Calculations with TPSS in VASP give the mean nearest-neighbour distance, density and band gap of the 7 crystals that contain hafnium shown in the table.

| crystal | structure | mean nearest-neighbour distance (Å) | density (g/cm³) | band gap (eV) |
|---|---|---|---|---|
| ZrHfMo2N4 | P4/mmm | 2.2123 | 9.7 | 0.0 |
| HfCo2 | cubic Laves | 2.5400 | 12.6 | 0.0 |
| ZrHfTi6O16 | Pmmm | 1.9760 | 5.0 | 2.0 |
| HfVF6 | Fm-3m | 2.0108 | 4.2 | 1.9 |
| Zr2HfTiO8 | P1 | 2.0320 | 6.6 | 2.9 |
| HfMoN2 | P312 | 2.2281 | 11.5 | 0.0 |
| HfSi | Cmmm | 2.7250 | 10.0 | 0.0 |

Density and mean nearest-neighbour distance tend to rise together, a higher density mostly going with a larger mean nearest-neighbour distance. The tendency does not hold for HfCo2 and HfSi: the density of HfCo2 is higher (12.6 g/cm³ against 10.0 g/cm³), while its mean nearest-neighbour distance is smaller (2.5400 Å against 2.7250 Å). Of the crystals listed, HfSi has the largest mean nearest-neighbour distance (2.7250 Å) and ZrHfTi6O16 the smallest mean nearest-neighbour distance (1.9760 Å).